The table below lists the elastic constant C11 and volume per atom of 17 crystals that contain tin, all calculated with SevenNet-0 in SevenNet 0.13.0.

| crystal | structure | C11 (GPa) | volume per atom (Å³) |
|---|---|---|---|
| Li2CdSn | Heusler | 29.6 | 19.2 |
| CaTi2Sn2 | P4/nmm | 38.4 | 25.1 |
| SnPb6Te7 | R-3 | 66.0 | 35.1 |
| CuAu2Sn | Heusler | 73.7 | 18.3 |
| HfAgSn | half-Heusler | 83.8 | 25.3 |
| LaNbSn2O6 | R-3 | 93.7 | 15.9 |
| MgZn2SnO4 | P-42m | 121.7 | 14.1 |
| Co3Pt4Sn4 | P3m1 | 151.2 | 16.8 |
| TiCo2Sn | Heusler | 165.6 | 14.1 |
| Zr2HfSnO8 | P-42m | 166.3 | 11.6 |
| Cd4SiSnO8 | F-43m | 168.2 | 13.4 |
| Zr2SnC | P6_3/mmc | 170.7 | 18.3 |
| Co7Ag2Sn2Bi | P3m1 | 190.6 | 14.6 |
| Ba2TaSnO6 | P4/mmm | 233.3 | 14.9 |
| GaAuSn2O6 | R3 | 237.3 | 12.5 |
| ZrTiSiSnO8 | I-4m2 | 260.5 | 11.9 |
| Mn6GeSnC2 | P4/mmm | 309.5 | 11.4 |

As a rule, though not a strict one, the elastic constant C11 decreases as the volume per atom increases. One departure concerns Zr2SnC and MgZn2SnO4. With 18.3 Å³, Zr2SnC has a larger volume per atom than MgZn2SnO4 with 14.1 Å³, but its elastic constant C11 is higher: 170.7 GPa compared with 121.7 GPa.

Ba2TaSnO6 and Zr2HfSnO8 form a further exception. At 14.9 Å³, Ba2TaSnO6 has a larger volume per atom than Zr2HfSnO8, which reaches 11.6 Å³. Its elastic constant C11, however, is higher than that of Zr2HfSnO8, with 233.3 GPa against 166.3 GPa. At the top end of the elastic constant C11 values sits Mn6GeSnC2 with 309.5 GPa. At the bottom end is Li2CdSn with 29.6 GPa.